Results for magnesium-doped crystals: distance to the site's neighbours, gap between filled and empty levels, substitution energy and maximum atomic spin moment

The unnamed code was used with r2SCAN to calculate the distance to the site's neighbours, gap between filled and empty levels, substitution energy and maximum atomic spin moment of 6 magnesium-doped crystals. The table gives the results.

```
crystal	crystal structure	defect	mean distance to neighbours (Å)	gap between filled and empty levels (eV)	substitution energy (eV)	max. spin moment of an atom (μB)
ZrO2	P2_1/c	Mg-doped, cell of 24 atoms	2.180	0.718	7.9	0.655
SiC	P6_3mc	Mg-doped, cell of 48 atoms	2.102	0.171	4.2	0.362
LiCl	rock salt	Mg-doped, cell of 54 atoms	2.743	0.774	3.5	0.324
TiO2	I4_1/amd	Mg-doped, cell of 30 atoms	2.053	0.000	6.7	0.193
LiO	P6_3/mmc	Mg-doped, cell of 32 atoms	2.003	0.000	0.1	0.148
InGaZnO4	R3m	Mg-doped, cell of 28 atoms	2.145	0.000	0.0	0.097
```

Crystals with a larger gap between filled and empty levels mostly have a larger distance to the site's neighbours as well. Check Mg-doped SiC and Mg-doped InGaZnO4 for yourself. Mg-doped SiC has the larger gap between filled and empty levels (0.171 eV, against 0.000 eV for Mg-doped InGaZnO4), yet its distance to the site's neighbours (2.102 Å) is smaller than that of Mg-doped InGaZnO4 (2.145 Å). No charged defects are included. The energies are for atom exchange with the pure elements.